Computed density, volume per atom, formation energy and minimum direct gap of crystals of space group R3m

The following table holds the density, volume per atom, formation energy and minimum direct gap of 8 crystals of space group R3m. Each value was obtained from an LDA calculation in CP2K 2026.2.

| crystal | density (g/cm³) | volume per atom (Å³) | formation energy (eV/atom) | minimum direct gap (eV) |
|---|---|---|---|---|
| MgZnCd2S4 | 4.10 | 22.41 | -0.91 | 1.4 |
| Zn5Se4S | 5.29 | 21.18 | -0.73 | 1.2 |
| Al3GaInP5 | 3.34 | 20.88 | -0.49 | 1.3 |
| Al3GaInAs5 | 4.56 | 23.32 | -0.39 | 0.5 |
| In2PBr | 4.64 | 30.46 | -0.28 | 1.2 |
| Al3GaInSb5 | 4.96 | 29.30 | -0.16 | 0.2 |
| Ge4SnTe4Se | 6.38 | 25.98 | -0.13 | 0.5 |
| SiSn | 4.72 | 25.80 | 0.14 | 0.6 |

Where the formation energy is higher, the minimum direct gap is usually smaller. Compare SiSn with Al3GaInSb5. The formation energy is 0.14 eV/atom for SiSn and -0.16 eV/atom for Al3GaInSb5. The minimum direct gap, however, is 0.6 eV for SiSn and 0.2 eV for Al3GaInSb5, so it is larger for SiSn. Among these crystals, MgZnCd2S4 reaches the largest minimum direct gap. The crystal with the smallest minimum direct gap is Al3GaInSb5.